## Calculated volume per atom and density of crystals that contain barium

For 16 crystals that contain barium, the volume per atom and density were calculated with r2SCAN. The calculations were performed with the unnamed plane-wave code, and the results are collected in the table. The mean atomic mass depends only on the chemical formula and is therefore not a result of the calculations.

```
crystal                volume per atom (Å³)  density (g/cm³)  mean atomic mass (u)
Ba4TlCdSn2 (R-3m)                     38.20              6.0                137.94
BaIn2 (Imma)                          32.61              6.2                122.32
Ba2Mn2Bi2O (P6_3/mmc)                 29.19              6.7                116.93
BaPdSiGe2 (I4mm)                      21.08              6.6                 83.42
BaO2 (fluorite)                       19.61              4.8                 56.44
BaSrPb2O6 (Cmmm)                      15.33              8.0                 73.53
BaCu3O4 (Cmmm)                        14.94              5.4                 49.00
Ba3Zr2HfO9 (P-3m1)                    14.77              6.9                 61.13
Ba2Sr2RuMoO8 (Amm2)                   14.62              6.3                 55.35
Ba2CaZr3O9 (P-3m1)                    14.55              5.6                 48.83
Ba4Zr3TiO12 (P4/mmm)                  14.37              6.1                 53.14
BaHf2SnO6 (P4/mmm)                    14.29              8.2                 70.90
BaSrAgSbO6 (I-4)                      14.03              6.5                 55.06
BaSrZrTiO6 (Pmm2)                     13.63              5.6                 46.00
BaSrTiSnO6 (Pmm2)                     13.14              6.2                 48.75
BaTiAl2O6 (P4/mmm)                    10.28              5.4                 33.52
```

Where the mean atomic mass is higher, the volume per atom is mostly larger too. An exception to this trend is BaHf2SnO6: its mean atomic mass is higher than that of BaCu3O4 (70.90 u vs 49.00 u), yet its volume per atom is smaller (14.29 Å³ vs 14.94 Å³). With 38.20 Å³, Ba4TlCdSn2 has the largest volume per atom of all crystals in the table, whereas the volume per atom of BaTiAl2O6 is smallest, at 10.28 Å³.